## Computed effective hole mass, effective electron mass and band gap for crystals that contain sulfur

We calculate the effective hole mass, effective electron mass and band gap of 9 crystals that contain sulfur with revPBE, using FLEUR, and collect the values in the table below. All calculations use structures relaxed beforehand with PBE. The mean atomic mass in the table follows from the formula and is not a calculated result.

| crystal | hole mass (mₑ) | electron mass (mₑ) | band gap (eV) | mean atomic mass (u) |
|---|---|---|---|---|
| YTlSeS (R3m) | 0.318 | 1.43 | 1.479 | 101.08 |
| LaTlSeS (R3m) | 0.420 | 0.91 | 1.994 | 113.58 |
| Li8S3O (Pm-3m) | 0.811 | 0.47 | 3.140 | 13.97 |
| ZnS (zinc blende) | 0.380 | 0.18 | 2.143 | 48.72 |
| Li8SeS3 (Pm-3m) | 0.704 | 0.40 | 3.209 | 19.22 |
| Zn2CdHgS4 (P3m1) | 0.361 | 0.12 | 0.796 | 71.50 |
| Ca2CdHgS4 (P3m1) | 0.394 | 0.17 | 0.974 | 65.17 |
| Na8SeS3 (Pm-3m) | 0.992 | 0.29 | 2.490 | 29.92 |
| LuTlSeS (R3m) | 0.304 | 0.97 | 1.190 | 122.60 |

Li8SeS3 has the largest band gap in the table, at 3.209 eV, and Zn2CdHgS4 the smallest, at 0.796 eV. The table shows a tendency for the effective hole mass to increase along with the band gap. Counter to this tendency, the effective hole mass of YTlSeS (0.318 mₑ) is smaller than that of Ca2CdHgS4 (0.394 mₑ), even though the band gap of YTlSeS is larger (1.479 eV vs 0.974 eV). Likewise, Li8SeS3 reaches a larger band gap than Na8SeS3, 3.209 eV compared with 2.490 eV, while its effective hole mass is smaller, with 0.704 mₑ for Li8SeS3 and 0.992 mₑ for Na8SeS3.